### Substitution energy and density of states near the Fermi level for antimony-doped crystals that contain silicon, as calculated

We list below the substitution energy and density of states near the Fermi level of 10 antimony-doped crystals that contain silicon. None of these numbers is measured: all come from PBE calculations run in CP2K 2026.2.

```
crystal      crystal structure                      defect  substitution energy (eV)  DOS within 0.4 eV of the Fermi level (states/eV per atom)
TiTaSi2                   Immm  Sb-doped, cell of 32 atoms                      1.11                                                       0.50
MoSiC2                  P6_3mc  Sb-doped, cell of 32 atoms                      3.27                                                       0.48
Zr4Pt3RuSi4                 Pm  Sb-doped, cell of 24 atoms                      1.57                                                       0.47
SrAlSi                   P-6m2  Sb-doped, cell of 24 atoms                      0.16                                                       0.39
NiSi2                 fluorite  Sb-doped, cell of 24 atoms                      1.98                                                       0.32
Pt4Si3Ge                    Pm  Sb-doped, cell of 32 atoms                      1.35                                                       0.28
CoNi3Si8                 Pm-3m  Sb-doped, cell of 24 atoms                      2.22                                                       0.26
SiSn                      P3m1  Sb-doped, cell of 24 atoms                      0.56                                                       0.24
MoSi2                   I4/mmm  Sb-doped, cell of 27 atoms                      2.76                                                       0.17
Si2GeC                      Cm  Sb-doped, cell of 32 atoms                      1.77                                                       0.16
```

The substitution energy is highest for Sb-doped MoSiC2, at 3.27 eV, and lowest for Sb-doped SrAlSi, at 0.16 eV. Knowing the substitution energy of a crystal in this table tells us little about its density of states near the Fermi level. The defects are neutral, and their energies refer to atoms exchanged with the pure elements.